This file covers 7 crystals of space group P-3m1. Their minimum optical phonon frequency, transverse speed of sound, elastic constant C44 and longitudinal speed of sound are results of calculations with MACE-MPA-0 in MACE, not measured values.

| crystal | min. optical phonon at Γ (cm⁻¹) | transverse speed of sound (km/s) | C44 (GPa) | longitudinal speed of sound (km/s) |
|---|---|---|---|---|
| MnFe2 | 127.6 | 3.2 | 71.4 | 5.253 |
| Nb2SiN3 | 101.3 | 4.4 | 134.9 | 8.208 |
| HfTa2C3 | 100.8 | 4.1 | 246.6 | 6.886 |
| CrPtSb2 | 94.7 | 1.9 | 37.1 | 3.675 |
| ZrTaN2 | 94.6 | 3.4 | 97.4 | 6.529 |
| ScGa2InO6 | 94.0 | 3.6 | 96.2 | 6.875 |
| TaNb2P3 | 70.3 | 3.1 | 144.4 | 5.631 |

In general, a higher longitudinal speed of sound is accompanied by a higher transverse speed of sound, with some exceptions. The tendency does not hold for TaNb2P3 and MnFe2. Although the longitudinal speed of sound of TaNb2P3 is higher (5.631 km/s compared with 5.253 km/s), its transverse speed of sound, 3.1 km/s, is lower than that of MnFe2, 3.2 km/s. Within the table, the longitudinal speed of sound is highest for Nb2SiN3, at 8.208 km/s, and lowest for CrPtSb2, at 3.675 km/s.